Overview of density of states near the Fermi level and net spin moment per atom in films that contain boron

Below are the density of states near the Fermi level and net spin moment per atom of 11 films that contain boron. All values were calculated with r2SCAN using VASP. PBEsol was used beforehand to relax the crystal structures.

\begin{tabular}{lrrrr}
\hline
crystal & crystal structure & film & DOS within 0.2 eV of the Fermi level (states/eV per atom) & net moment per atom (μB) \\
\hline
MnB(001) & Pnma & 8.1 Å & 0.497 & 1.13 \\
Cr3W2B10(11-20) & – & 7 Å, W at the surface & 0.363 & 0.36 \\
FeB4(010) & Pnnm & 7.9 Å & 0.295 & 0.11 \\
Fe2MoB4(001) & Immm & 12.5 Å & 0.358 & 0.42 \\
CrB2(10-11) & P6/mmm & 7.7 Å & 0.380 & 0.22 \\
AlFe2B2(100) & Cmmm & 8.7 Å & 0.486 & 0.63 \\
FeNiB2(010) & Pmc2\_1 & 7.8 Å & 0.313 & 0.45 \\
FeNiB(110) & Fmmm & 3.6 Å & 0.661 & 0.90 \\
Mn2B(100) & I4/mcm & 7.5 Å & 0.641 & 1.51 \\
FeB(001) & Pnma & 9.9 Å & 0.510 & 0.97 \\
Fe4B3(001) & C2/c & 3.7 Å & 0.428 & 1.26 \\
\hline
\end{tabular}

As a rule, a larger net spin moment per atom goes with a higher density of states near the Fermi level in this table, though not in every case. Not every pair follows this. For FeNiB2(010), the net spin moment per atom is larger than for CrB2(10-11) (0.45 μB against 0.22 μB), but the density of states near the Fermi level is lower (0.313 states/eV per atom against 0.380 states/eV per atom).